We calculate the volume per atom and density of states near the Fermi level of 7 crystals that contain oxygen with vdW-DF-cx, using VASP, and collect the results in the table below. The mean atomic mass needs no calculation, since the formula fixes it.

```
crystal                    mean atomic mass (u)  volume per atom (Å³)  DOS within 0.2 eV of the Fermi level (states/eV per atom)
CoO (rock salt)                           37.47                 9.014                                                      2.045
MgCu3O4 (P-43m)                           34.87                11.471                                                      0.934
NbO2 (R3m)                                41.63                12.662                                                      0.814
RhO2 (rutile)                             44.97                10.328                                                      0.620
LaNbO3 (cubic perovskite)                 55.96                13.372                                                      0.498
BaNbO3 (cubic perovskite)                 55.65                13.856                                                      0.252
AlWO4 (Cmmm)                              45.80                10.000                                                      0.202
```

The table shows a tendency for mean atomic mass to fall where density of states near the Fermi level rises. The tendency does not hold for LaNbO3 and AlWO4. With 0.498 states/eV per atom against 0.202 states/eV per atom, LaNbO3 has the higher density of states near the Fermi level, yet its mean atomic mass (55.96 u) is higher than that of AlWO4 (45.80 u). The density of states near the Fermi level ranges from 0.202 states/eV per atom for AlWO4 to 2.045 states/eV per atom for CoO.